Properties of crystals that contain rhodium: minimum optical phonon frequency and longitudinal speed of sound

The table lists the minimum optical phonon frequency and longitudinal speed of sound of 10 crystals that contain rhodium, as calculated with HSE06 in the unnamed plane-wave code.

| crystal | structure | min. optical phonon at Γ (cm⁻¹) | longitudinal speed of sound (km/s) |
|---|---|---|---|
| Ta6RhIr | Pm-3 | 93.1 | 5.1 |
| Zr3Al3Cu2Rh | P-62m | 123.9 | 6.0 |
| GaRh5P | P4/mmm | 104.5 | 6.0 |
| NbRhIr2 | P4/mmm | 143.1 | 6.1 |
| Rh2WMo | P4/mmm | 128.4 | 6.3 |
| Al3Rh5 | Cmmm | 29.1 | 6.3 |
| NbAl5Rh4 | P4/mmm | 79.2 | 6.7 |
| Al3Rh | P6_3/mmc | 88.7 | 6.8 |
| Al3Rh2Ru | P4/mmm | 121.6 | 6.9 |
| TiAl5Rh | P4/mmm | 162.9 | 7.2 |

Within this set, the minimum optical phonon frequency and the longitudinal speed of sound vary without a clear connection. At the top of the range in minimum optical phonon frequency stands TiAl5Rh with 162.9 cm⁻¹. At the bottom stands Al3Rh5 with 29.1 cm⁻¹.